Calculated formation energy and lattice parameter a of crystals of space group P-3m1 that contain nitrogen

This table brings together 6 crystals of space group P-3m1 that contain nitrogen and reports their formation energy and lattice parameter a, which we compute with PBE+D3(BJ) in VASP. The mean atomic mass does not come from the calculations but follows directly from the formula.

```
crystal    formation energy (eV/atom)  a (Å)  mean atomic mass (u)
Al2B4PN5                      -0.2892  2.518                    17
Al2B4AsN5                     -0.2419  2.540                    20
Al2B4SbN5                     -0.0306  2.595                    24
VBrN                          -0.2976  3.078                    48
NbBrN                         -0.5570  3.217                    62
TaBrN                         -0.5478  3.208                    92
```

The table shows a tendency for the mean atomic mass to increase along with the lattice parameter a. Compare NbBrN with TaBrN: the lattice parameter a of NbBrN, 3.217 Å, exceeds that of TaBrN, 3.208 Å, yet the mean atomic mass of NbBrN, 62 u, is lower than the 92 u of TaBrN.